# Table of band gap and volume per atom for crystals of space group P-6m2 that contain iodine

The following 11 crystals of space group P-6m2 that contain iodine were calculated with r2SCAN, using VASP 6.6.1. For each crystal the table shows the band gap and volume per atom.

```
crystal,band gap (eV),volume per atom (Å³)
Sr2IBr3,3.60,49.2
Sr2ICl3,3.50,43.2
Sr2IBrCl2,3.50,44.3
Cs6S2ICl,2.17,51.7
Cs6IClO2,2.16,39.1
Cs6Se2ICl,2.10,55.8
Cs2V2I3Br3,1.64,37.4
Sr2TlAsI2,0.32,38.3
Na2IN,0.00,24.0
Sn2SbI,0.00,34.3
Cd2AsI,0.00,27.4
```

Cs6Se2ICl has the largest volume per atom in the table (55.8 Å³), and Na2IN the smallest (24.0 Å³). The volume per atom and the band gap tend to go together in this table: a larger volume per atom usually comes with a larger band gap. Compare Cs6Se2ICl with Sr2ICl3. Although Cs6Se2ICl has the larger volume per atom (55.8 Å³ versus 43.2 Å³), its band gap of 2.10 eV is smaller than the 3.50 eV of Sr2ICl3.

A word of caution: calculations like these cannot show whether all of these crystals can be made, and a few of them exist only on paper.